Here are calculated defect formation energy and maximum gap near the Fermi level for 12 point defects in crystals that contain magnesium. The calculations were done with PBEsol in GPAW.

| crystal | crystal structure | defect | defect formation energy (eV) | max. gap near the Fermi level (eV) |
|---|---|---|---|---|
| Mg3ZnF8 | Immm | F vacancy (site 1 of 3), cell of 35 atoms | 6.7 | 4.133 |
| MgO | wurtzite | Mg interstitial, cell of 37 atoms | 4.7 | 3.082 |
| MgTi2CdO6 | R3 | Ti vacancy (site 2 of 2), cell of 39 atoms | 15.0 | 2.834 |
| MgZn2O3 | I-4m2 | O vacancy (next to 2 Mg and 2 Zn), cell of 29 atoms | 4.7 | 1.886 |
| MgPbO2 | P4/nmm | Pb-on-Mg antisite, cell of 32 atoms | 4.0 | 1.808 |
| MgZnCd2S4 | Pm | S interstitial, −1.2% biaxial strain in the (001) plane, cell of 33 atoms | 0.9 | 1.599 |
| MgZn2SeS2 | P3m1 | S vacancy (next to 4 Zn), cell of 23 atoms | 3.7 | 1.522 |
| Mg4TeSe3 | P3m1 | Te vacancy, cell of 31 atoms | 2.9 | 1.137 |
| MgZn3HgS5 | R3m | Mg-on-Zn antisite (site 2 of 3), cell of 30 atoms | −1.2 | 1.055 |
| Mg2HgTe2Se | I-4m2 | Mg-on-Hg antisite, +2.4% biaxial strain in the (001) plane, cell of 30 atoms | −1.3 | 1.033 |
| MgAl2Se2S2 | I4_1md | Mg interstitial, cell of 29 atoms | 1.5 | 0.906 |
| Mg3ZnSe4 | R-3m | Mg-on-Zn antisite, cell of 32 atoms | −1.8 | 0.869 |

I see a general tendency for a larger maximum gap near the Fermi level to go with a higher defect formation energy. The S interstitial in MgZnCd2S4 does not fit the trend. Compared with the Te vacancy in Mg4TeSe3, its maximum gap near the Fermi level is larger (1.599 eV against 1.137 eV), while its defect formation energy is lower (0.9 eV against 2.9 eV). Maximum gap near the Fermi level ranges from 0.869 eV for the Mg-on-Zn antisite in Mg3ZnSe4 up to 4.133 eV for the F vacancy in Mg3ZnF8.